### Effective electron mass, formation energy, maximum zone-centre phonon frequency without LO shift and bulk modulus for a set of crystals that contain indium

The following values of effective electron mass, formation energy, maximum zone-centre phonon frequency without LO shift and bulk modulus were calculated for 9 crystals that contain indium with PBE, using VASP.

| crystal | structure | electron mass (mₑ) | formation energy (eV/atom) | max. phonon at Γ, no LO shift (cm⁻¹) | bulk modulus (GPa) |
|---|---|---|---|---|---|
| ScZnInO4 | R3m | 0.26 | −2.18 | 596 | 142 |
| YSc2In2N5 | I4mm | 0.19 | −0.92 | 596 | 169 |
| YIn2N3 | P-3m1 | 0.11 | −0.38 | 546 | 156 |
| Li2LuInO4 | I-4m2 | 0.37 | −2.38 | 522 | 92 |
| AlInCu2S4 | P-3m1 | 0.35 | −0.52 | 438 | 66 |
| CuInS2 | P6_3/mmc | 0.20 | −0.38 | 423 | 58 |
| Al2In4As3P3 | P3m1 | 0.05 | −0.30 | 414 | 60 |
| Ga4InP5 | Imm2 | 0.09 | −0.37 | 364 | 72 |
| LiInS2 | I-42d | 0.31 | −0.95 | 358 | 37 |

The 3 crystals that contain sulfur have a mean maximum zone-centre phonon frequency without LO shift of 406 cm⁻¹, the others one of 506 cm⁻¹. Where the maximum zone-centre phonon frequency without LO shift is higher, the bulk modulus is usually higher as well. CuInS2 and Ga4InP5 run against this tendency: CuInS2 has the higher maximum zone-centre phonon frequency without LO shift (423 cm⁻¹ against 364 cm⁻¹), yet its bulk modulus is lower (58 GPa against 72 GPa).